# Calculated distance to the site's neighbours, maximum gap near the Fermi level and change in volume per atom of point defects in crystals that contain silicon

The following table summarises the distance to the site's neighbours, maximum gap near the Fermi level and change in volume per atom obtained so far for 11 point defects in crystals that contain silicon. Every value comes from a calculation with r2SCAN+rVV10, run in the unnamed code.

```
crystal     crystal structure                      defect  mean distance to neighbours (Å)  max. gap near the Fermi level (eV)  change in volume (%)
Mg2Si            antifluorite  Cu-doped, cell of 48 atoms                           2.6686                                0.39                −1.101
RuSi                    P2_13                    3.12% Fe                           2.6434                                0.27                −0.490
Si4GeSn                  P3m1  Al-doped, cell of 24 atoms                           2.4432                                0.39                 0.822
SiS2                CdI2 type  Se-doped, cell of 54 atoms                           2.4220                                1.57                 0.558
Cu2SiS3                Cmc2_1  Se-doped, cell of 36 atoms                           2.3527                                1.48                 0.921
SiSn6O8                 F-43m  Pb-doped, cell of 30 atoms                           2.2255                                1.45                 0.528
SiN2                     Pa-3  Sn-doped, cell of 48 atoms                           2.0699                                5.26                 2.924
ZrSiO4                 I4_1/a  Sb-doped, cell of 48 atoms                           1.9555                                2.70                 2.899
Si2Ge3SnN8                 Pm   O-doped, cell of 28 atoms                           1.9142                                1.90                 1.744
HfSiO4               I4_1/amd   W-doped, cell of 48 atoms                           1.8666                                3.21                 2.288
Si3N4                  P6_3/m   O-doped, cell of 42 atoms                           1.7952                                4.70                 0.351
```

- The change in volume per atom ranges from −1.101 % for Cu-doped Mg2Si up to 2.924 % for Sn-doped SiN2.
- Looking across the table, the change in volume per atom and the maximum gap near the Fermi level mostly move together, so that a larger change in volume per atom usually comes with a larger maximum gap near the Fermi level.
- This tendency does not hold everywhere. Se-doped Cu2SiS3 has a larger change in volume per atom than O-doped Si3N4 (0.921 % against 0.351 %), yet its maximum gap near the Fermi level of 1.48 eV is smaller than the 4.70 eV of O-doped Si3N4.
- Sn-doped SiN2 and Sb-doped ZrSiO4 have almost the same change in volume per atom (2.924 % and 2.899 %), yet their maximum gap near the Fermi level differs clearly, at 5.26 eV and 2.70 eV.